# Crystals that contain titanium: density and volume per atom

We consider 13 crystals that contain titanium. Their density and volume per atom were calculated with VASP at the PBE level and are listed below.

```
crystal	structure	density (g/cm³)	volume per atom (Å³)
Li4TiS3O	Cmc2_1	2.06	16.8
Ti2NbRu4W	Pmmm	10.75	15.0
Ti2VWSi4	Pmm2	6.35	14.5
Ti4AlInN2	P-6m2	5.40	13.9
TiAl2Co2W	Pm	8.31	13.4
SrCaZrTiO6	P4/n	4.70	12.8
LuScTi2O6	P-3m1	5.67	12.1
Ti8Al2C3N3	P3m1	4.54	11.8
Hf4TiCN4	R3m	12.04	11.4
Ti3WO8	C2/m	5.75	11.0
Zr3Ti3CrN7	Cm	6.27	10.7
Ti2CrMo3N6	P-31m	7.47	9.6
TiSi3O8	C2/m	4.15	8.7
```

The density is highest for Hf4TiCN4, at 12.04 g/cm³, and lowest for Li4TiS3O, at 2.06 g/cm³. For this set, the volume per atom and the density appear to be unrelated. The density of a crystal follows from two quantities: the mean atomic mass and the volume per atom. Their ratio, with u and Å³ as units, times 1.6605 gives the density in g/cm³. Averaged over the 5 crystals that contain oxygen, the density is 4.47 g/cm³. For the remaining crystals the mean is 7.64 g/cm³.